# Silver-doped crystals that contain oxygen: gap between filled and empty levels, maximum atomic spin moment and change in volume per atom

The table below lists 10 silver-doped crystals that contain oxygen. For each crystal it gives the gap between filled and empty levels, maximum atomic spin moment and change in volume per atom. All values were calculated with r2SCAN in VASP.

```
crystal   crystal structure                      defect  gap between filled and empty levels (eV)  max. spin moment of an atom (μB)  change in volume (%)
Al2CdSO3               R-3m  Ag-doped, cell of 28 atoms                                      0.00                              0.24                -0.518
ZrO2               P4_2/nmc  Ag-doped, cell of 24 atoms                                      0.41                              0.28                 1.455
MgCd3O4                Amm2  Ag-doped, cell of 32 atoms                                      0.42                              0.33                 0.777
TiO2               I4_1/amd  Ag-doped, cell of 30 atoms                                      0.59                              0.34                 1.977
CdSnO3                  R32  Ag-doped, cell of 30 atoms                                      0.00                              0.40                -0.116
SiO2                   C2/c  Ag-doped, cell of 24 atoms                                      0.78                              0.40                 0.538
MgO               rock salt  Ag-doped, cell of 32 atoms                                      0.00                              0.43                 2.801
Mg2ZnO3               P-3m1  Ag-doped, cell of 24 atoms                                      0.49                              0.46                 3.022
MgMoO4                 P2/c  Ag-doped, cell of 24 atoms                                      0.00                              0.46                 3.419
NaFeO2                 C2/m  Ag-doped, cell of 32 atoms                                      0.52                              4.08                 1.534
```

- Which crystal has the largest maximum atomic spin moment? The answer is Ag-doped NaFeO2, with 4.08 μB. The smallest maximum atomic spin moment is found for Ag-doped Al2CdSO3, with 0.24 μB.
- The change in volume per atom and the maximum atomic spin moment tend to move together. Where the change in volume per atom is larger, the maximum atomic spin moment is usually larger too. A few crystals may not follow this.
- Here is one exception. The change in volume per atom of Ag-doped ZrO2 is 1.455 %, and that of Ag-doped CdSnO3 is -0.116 %. So Ag-doped ZrO2 has the larger change in volume per atom. But the maximum atomic spin moment of Ag-doped ZrO2 is smaller: 0.28 μB, compared with 0.40 μB for Ag-doped CdSnO3.